**A computational survey of elastic constant C44, Debye temperature and Fermi velocity in crystals of space group P4/mmm**

I calculated the elastic constant C44, Debye temperature and Fermi velocity of 13 crystals of space group P4/mmm with LDA in SIESTA and list the results in the table below.

| crystal | C44 (GPa) | elastic Debye temperature (K) | mean Fermi velocity (×10⁵ m/s) |
|---|---|---|---|
| HfTiC2 | 175.61 | 672.0 | 5.273 |
| HfNbC2 | 190.05 | 665.3 | 7.058 |
| Al2NiRu | 125.28 | 576.9 | 5.388 |
| RhW | 219.26 | 448.4 | 7.809 |
| SrAgO2 | 34.60 | 420.6 | 8.024 |
| ScAlAs2 | 28.90 | 392.2 | 6.045 |
| NbIr | 163.36 | 381.9 | 6.494 |
| YAlAs2 | 21.74 | 341.4 | 6.038 |
| ZnPd | 102.63 | 337.0 | 11.133 |
| CuIr | 134.09 | 313.7 | 3.593 |
| HfTaGe2 | 32.14 | 304.4 | 5.109 |
| HgCdSe2 | 22.94 | 228.4 | 5.789 |
| HgCdTe2 | 16.34 | 193.0 | 6.638 |

Crystals with a higher Debye temperature tend to have a higher elastic constant C44 as well. An exception: ScAlAs2 has a higher Debye temperature than CuIr (392.2 K against 313.7 K), yet its elastic constant C44 of 28.90 GPa is lower than the 134.09 GPa of CuIr.